The table below lists band gap and ionisation energy for 7 films that contain germanium, calculated with PBE in CP2K.

```
crystal,crystal structure,film,band gap (eV),ionisation energy (eV)
SrMoGeO6(11-20),P312,10.3 Å,2.10,7.22
ZnGeN2(010),Pna2_1,6.5 Å,1.55,5.96
Si2Ge(100),C2/m,"5.9 Å, H-capped",1.67,4.94
Si3Ge(010),P2_1/m,"7.8 Å, H-capped",1.78,4.89
Si3GeC4(010),Cm,5.7 Å,0.53,4.73
Si4Ge(100),C2/m,"16.9 Å, H-capped",0.95,4.60
SiGe(100),Pmma,"9.9 Å, H-capped",1.12,4.25
```

Crystals with a larger band gap tend to have a higher ionisation energy as well, though not in every case. The tendency does not hold for Si3Ge(010) and ZnGeN2(010). Although Si3Ge(010) has the larger band gap, 1.78 eV compared with 1.55 eV, its ionisation energy of 4.89 eV is lower than the 5.96 eV of ZnGeN2(010). SiGe(100) likewise does not follow the pattern when set beside Si3GeC4(010). With 1.12 eV against 0.53 eV, its band gap is larger, while its ionisation energy is lower: 4.25 eV for SiGe(100) and 4.73 eV for Si3GeC4(010).